## Table of volume per atom and density for crystals of space group Cm

Calculations with LDA in VASP 6.6.1 gave the volume per atom and density of the 17 crystals of space group Cm listed here. Mean atomic masses were taken from the composition given by each formula and were not part of the calculated results.

```
crystal      mean atomic mass (u)  volume per atom (Å³)  density (g/cm³)
ZnCd3Te4                   114.13                31.564             6.00
Cd4TeSe3                   101.77                28.721             5.88
ZnCd3Se4                    89.81                25.858             5.77
ZnCd3S4                     66.36                22.621             4.87
GeSnS2                      63.86                20.909             5.07
InCuSn                      99.03                20.371             8.07
Al4Cd2Se3S5                 52.14                19.988             4.33
MgZn2S3                     41.87                19.709             3.53
Si7Ge8C                     49.35                19.433             4.22
V2CoSe2S2                   54.70                14.487             6.27
HfW3Si5                     96.71                14.477            11.09
AlGaIn2N4                   47.80                12.765             6.22
YAlGaN3                     37.94                12.452             5.06
TiTaNbVO8                   41.72                12.380             5.60
Sc2Cd3SiO8                  41.66                12.257             5.64
Ti2RuWO8                    42.39                11.782             5.97
Al2B3P3N2                   20.73                11.641             2.96
```

The table showed a tendency for crystals of larger volume per atom to have a higher mean atomic mass. The tendency did not hold for Al4Cd2Se3S5 and HfW3Si5. With a larger volume per atom (19.988 Å³ against 14.477 Å³), Al4Cd2Se3S5 nevertheless had the lower mean atomic mass of the two (52.14 u against 96.71 u). For V2CoSe2S2 the volume per atom came to 14.487 Å³ and for HfW3Si5 to 14.477 Å³, almost the same, yet the mean atomic mass was 54.70 u for V2CoSe2S2 and 96.71 u for HfW3Si5.